Formation energy and volume per atom for a set of crystals of space group C2/m

Here we list formation energy and volume per atom for 8 crystals of space group C2/m. The calculations used PBEsol and were run in VASP. Note on mean atomic mass: it is derived from the formula alone.

| crystal | formation energy (eV/atom) | volume per atom (Å³) | mean atomic mass (u) |
|---|---|---|---|
| CdPb3Te4 | −0.34 | 31.762 | 155.6 |
| Pb6TeSe2S3 | −0.50 | 27.824 | 135.4 |
| SiGeSn | 0.07 | 25.253 | 73.1 |
| In2AgAu3 | −0.07 | 19.032 | 154.7 |
| Ti2NbAl9 | −0.42 | 15.601 | 36.0 |
| W3Mo5 | −0.01 | 15.496 | 128.9 |
| Cu3Ir | 0.10 | 12.214 | 95.7 |
| Mg4Zn3O7 | −2.21 | 9.520 | 29.0 |

In this table, the formation energy says little about the mean atomic mass. Among these crystals, the formation energy of Cu3Ir is highest, at 0.10 eV/atom. The formation energy of Mg4Zn3O7 is lowest, at −2.21 eV/atom.